The table below gives calculated density, lattice parameter a and formation energy for 7 crystals of space group P-31c, obtained with PBEsol as implemented in VASP 6.6.1. The mean atomic mass is not a calculated result. It follows directly from the chemical formula.

| crystal | density (g/cm³) | a (Å) | formation energy (eV/atom) | mean atomic mass (u) |
|---|---|---|---|---|
| Ti2Te3 | 6.7 | 6.6369 | -0.762 | 95.71 |
| KPtS6I | 3.8 | 6.1417 | 0.047 | 61.49 |
| LiGaPdCl6 | 3.7 | 6.0891 | -0.962 | 43.98 |
| LiGaNiCl6 | 3.5 | 5.9787 | -1.039 | 38.67 |
| Nb6CN2 | 8.3 | 5.3000 | -0.949 | 66.38 |
| LiGaPdF6 | 4.8 | 5.0831 | -2.126 | 33.01 |
| CaLiAlF6 | 3.0 | 5.0035 | -3.607 | 20.89 |

Of the crystals listed, CaLiAlF6 has the smallest lattice parameter a (5.0035 Å) and Ti2Te3 the largest (6.6369 Å). As a rule, though not without exception, a larger lattice parameter a is accompanied by a higher formation energy in this set. One counter-example is Ti2Te3, whose lattice parameter a of 6.6369 Å is larger than the 6.1417 Å of KPtS6I. Even so, its formation energy is lower, at -0.762 eV/atom compared with 0.047 eV/atom.